Computed mean nearest-neighbour distance and formation energy for a set of crystals that contain titanium

For 8 crystals that contain titanium we collect here the mean nearest-neighbour distance and formation energy, obtained from calculations with PBEsol in VASP. It should be kept in mind that the mean atomic mass follows from the formula alone and is not a computed result.

| crystal | structure | mean nearest-neighbour distance (Å) | mean atomic mass (u) | formation energy (eV/atom) |
|---|---|---|---|---|
| YbTiWO6 | P4mm | 1.9406 | 55.64 | −2.89 |
| HfTi2GeO8 | Pmm2 | 1.9334 | 39.57 | −2.89 |
| TiFeO3 | Pnma | 1.9673 | 30.34 | −2.20 |
| Ti6VC2N5 | R3m | 2.0932 | 30.87 | −1.56 |
| TiNb4N5 | Immm | 2.1446 | 48.95 | −1.38 |
| TiAl | Pnma | 2.7107 | 37.42 | −0.39 |
| HfTiCuSb3 | Pmm2 | 2.8021 | 109.20 | −0.37 |
| Ti4Al3Cu | I4/mmm | 2.7664 | 41.99 | −0.33 |

As a rule, crystals with a higher formation energy also tend to have a larger mean nearest-neighbour distance, though the tendency is not strict. A counterexample is provided by Ti4Al3Cu and HfTiCuSb3. With a formation energy of −0.33 eV/atom, Ti4Al3Cu lies above HfTiCuSb3 at −0.37 eV/atom, but its mean nearest-neighbour distance, at 2.7664 Å, is smaller than the 2.8021 Å found for HfTiCuSb3. A useful split is between the 3 crystals that contain oxygen and the others. The mean formation energy is −2.66 eV/atom for the former and −0.81 eV/atom for the latter.